### A table of crystals of the Cu3Au type and their density of states near the Fermi level and maximum atomic spin moment

FLEUR was used to compute the density of states near the Fermi level and maximum atomic spin moment of 8 crystals of the Cu3Au type with WC. The table collects the results. Before these calculations, the structures had been relaxed with PBEsol. The mean atomic mass is bookkeeping. It follows from the formula of each crystal.

```
crystal,mean atomic mass (u),DOS within 0.2 eV of the Fermi level (states/eV per atom),max. spin moment of an atom (μB)
PrPt3,181.5,2.0,1.59
GdRu3,115.1,1.3,6.85
FePt3,160.3,1.1,3.20
Fe3Si,48.9,0.9,2.03
Fe3Sn,71.6,0.9,2.22
Fe3Ge,60.0,0.8,2.13
AlFe3,48.6,0.7,2.25
GaFe3,59.3,0.5,2.33
```

As a rule, the density of states near the Fermi level goes up with the mean atomic mass. It is a tendency, not a law. Not every crystal fits. Fe3Ge has a higher mean atomic mass than Fe3Si, 60.0 u against 48.9 u. Yet its density of states near the Fermi level is lower, 0.8 states/eV per atom against 0.9 states/eV per atom. The density of states near the Fermi level ranges from 0.5 states/eV per atom for GaFe3 up to 2.0 states/eV per atom for PrPt3.